## Crystals of two elements compared by density, transverse speed of sound and elastic constant C12

Here we collect calculated values of the density, transverse speed of sound and elastic constant C12 for 13 crystals of two elements. Every value comes from PET-OMAD-S calculations run in UPET.

| crystal | density (g/cm³) | transverse speed of sound (km/s) | C12 (GPa) |
|---|---|---|---|
| Si5C (P3m1) | 2.6 | 4.8 | 52.55 |
| LiAg (I4_1/amd) | 6.1 | 1.9 | 40.09 |
| SiO2 (I-42d) | 2.2 | 3.7 | -38.29 |
| Si3Ge5 (P-43m) | 4.3 | 3.2 | 50.40 |
| Al2O3 (R-3c) | 4.0 | 6.2 | 147.03 |
| InN (zinc blende) | 6.9 | 2.7 | 110.90 |
| Ta2Si (I4/mcm) | 13.6 | 2.6 | 155.92 |
| Al4C3 (R-3m) | 3.0 | 6.0 | 132.03 |
| Ni4Mo (I4/m) | 9.8 | 3.1 | 168.17 |
| InPt2 (cubic Laves) | 15.9 | 1.5 | 154.19 |
| Al2Mo (CdI2 type) | 5.6 | 3.7 | 119.31 |
| BaZn (CsCl type) | 5.3 | 1.7 | 15.00 |
| Sb3Se8 (R-3) | 5.9 | 1.6 | 42.49 |

The density and the transverse speed of sound tend to move in opposite directions: a higher density mostly goes with a lower transverse speed of sound. One case running against this is Ni4Mo, whose density (9.8 g/cm³) exceeds that of BaZn (5.3 g/cm³) while its transverse speed of sound (3.1 km/s) is higher than that of BaZn (1.7 km/s).

The tendency fails too for Al2O3 relative to SiO2. The density of Al2O3 is higher (4.0 g/cm³ and 2.2 g/cm³ respectively), but its transverse speed of sound is higher (6.2 km/s and 3.7 km/s respectively). The highest transverse speed of sound in the table belongs to Al2O3, at 6.2 km/s, and the lowest to InPt2, at 1.5 km/s.